**A survey of density, band gap and volume per atom in crystals of space group Cm**

For 13 crystals of space group Cm we collect here the density, band gap and volume per atom, obtained from calculations with PBE in VASP. Unlike the other columns, the mean atomic mass is not calculated but read off from the formula. Band gaps calculated with PBE are usually smaller than measured ones. The calculated densities are likely slightly too low, because PBE usually gives volumes slightly larger than measured.

```
crystal       density (g/cm³)  band gap (eV)  volume per atom (Å³)  mean atomic mass (u)
Ga2In6SbAsP6            4.751          0.000                26.451                    76
Hg6Te5S                 7.369          0.000                35.184                   156
MgHg5O6                 8.940          0.000                17.387                    94
AlGa3In2P6              3.990          1.028                22.600                    54
YGa4InN6                5.889          1.355                13.314                    47
ZnAl3Ga4                4.493          0.000                19.645                    53
YSc3In2N6               5.901          0.975                12.603                    45
TaNb2CO2                9.982          0.000                11.388                    68
YAlGaN3                 4.816          2.427                13.082                    38
Si3Sn2C5                5.026          1.093                12.612                    38
Cs4TeSe5                4.252          0.774                41.168                   105
Si3Ge5C2                4.488          0.000                17.443                    47
La4Te3SO4               6.258          0.000                22.873                    86
```

Crystals with a higher mean atomic mass mostly show a larger volume per atom too, even if a few do not follow this pattern. A counterexample is provided by TaNb2CO2 and YGa4InN6. With a mean atomic mass of 68 u, TaNb2CO2 lies above YGa4InN6 at 47 u, but its volume per atom, at 11.388 Å³, is smaller than the 13.314 Å³ found for YGa4InN6.

In this set, no crystal exceeds Cs4TeSe5 in volume per atom (41.168 Å³), and none falls below TaNb2CO2 (11.388 Å³). Averaged over the 3 crystals that contain tellurium, the volume per atom is 33.075 Å³, compared with 16.652 Å³ for the remaining ones.